**Results for crystals of space group Amm2: density and volume per atom**

For 11 crystals of space group Amm2, the density and volume per atom were computed at the PBE level in Quantum ESPRESSO and are listed here. The mean atomic mass needed no calculation beyond the formula.

```json
[
  {"crystal": "NaLiHf4Cu2Se10", "density (g/cm³)": 6.315, "mean atomic mass (u)": 92.26, "volume per atom (Å³)": 24.26},
  {"crystal": "Al3BSb2As2", "density (g/cm³)": 4.212, "mean atomic mass (u)": 60.64, "volume per atom (Å³)": 23.91},
  {"crystal": "Ta2WMo3", "density (g/cm³)": 13.955, "mean atomic mass (u)": 138.93, "volume per atom (Å³)": 16.53},
  {"crystal": "BaHf2PbO6", "density (g/cm³)": 8.942, "mean atomic mass (u)": 79.75, "volume per atom (Å³)": 14.81},
  {"crystal": "WMoSi2Ge2", "density (g/cm³)": 9.199, "mean atomic mass (u)": 80.20, "volume per atom (Å³)": 14.48},
  {"crystal": "ZrSiGe2O6", "density (g/cm³)": 4.540, "mean atomic mass (u)": 36.06, "volume per atom (Å³)": 13.19},
  {"crystal": "LiNbO3", "density (g/cm³)": 3.856, "mean atomic mass (u)": 29.57, "volume per atom (Å³)": 12.73},
  {"crystal": "Zr3HfCN3", "density (g/cm³)": 8.563, "mean atomic mass (u)": 63.27, "volume per atom (Å³)": 12.27},
  {"crystal": "Nb3Ru2C2N3", "density (g/cm³)": 8.540, "mean atomic mass (u)": 54.69, "volume per atom (Å³)": 10.63},
  {"crystal": "TiVWN3", "density (g/cm³)": 9.398, "mean atomic mass (u)": 54.11, "volume per atom (Å³)": 9.56},
  {"crystal": "Al3B5C", "density (g/cm³)": 3.124, "mean atomic mass (u)": 16.33, "volume per atom (Å³)": 8.68}
]
```

- NaLiHf4Cu2Se10 came out with the largest volume per atom, 24.26 Å³, while Al3B5C had the smallest volume per atom, 8.68 Å³.
- As a tendency, a larger volume per atom went with a higher mean atomic mass in this table.
- The trend did not hold for Al3BSb2As2 and WMoSi2Ge2: Al3BSb2As2 had the larger volume per atom (23.91 Å³, against 14.48 Å³ for WMoSi2Ge2), but its mean atomic mass, 60.64 u, was lower than that of WMoSi2Ge2, 80.20 u.
- The trend also failed for ZrSiGe2O6 and Zr3HfCN3. Although ZrSiGe2O6 had a larger volume per atom than Zr3HfCN3 (13.19 Å³ vs. 12.27 Å³), the mean atomic mass of ZrSiGe2O6 (36.06 u) was lower than that of Zr3HfCN3 (63.27 u).
- The mean volume per atom was 10.53 Å³ among the 3 crystals that contain carbon and 16.18 Å³ among the rest.